## Calculated electron affinity, ionisation energy and band gap of films with (110) faces

The electron affinity, ionisation energy and band gap of 7 films with (110) faces were calculated with LDA. The program was CP2K 2026.2. The results are in the table. The crystal structures were relaxed beforehand with r2SCAN.

| crystal | crystal structure | film | electron affinity (eV) | ionisation energy (eV) | band gap (eV) |
|---|---|---|---|---|---|
| Cs2SiF6(110) | Fm-3m | 6.3 Å | 1.51 | 7.93 | 6.4 |
| SiGe(110) | Imm2 | 3.4 Å, H-capped | 2.93 | 4.78 | 1.8 |
| CuInS2(110) | I-42d | 3.9 Å | 4.21 | 5.66 | 1.4 |
| RbKIBr(110) | P4/mmm | 3.5 Å | 1.92 | 5.81 | 3.9 |
| ZnO(110) | zinc blende | 8.1 Å | 5.06 | 6.27 | 1.2 |
| AlCuS2(110) | I-42d | 5.6 Å | 4.66 | 5.80 | 1.1 |
| MgO(110) | rock salt | 6.0 Å | 3.17 | 5.00 | 1.8 |

There is no clear connection between the band gap and the ionisation energy in these data. Of all the crystals, Cs2SiF6(110) has the highest ionisation energy. It is 7.93 eV. At the other end stands SiGe(110), with 4.78 eV.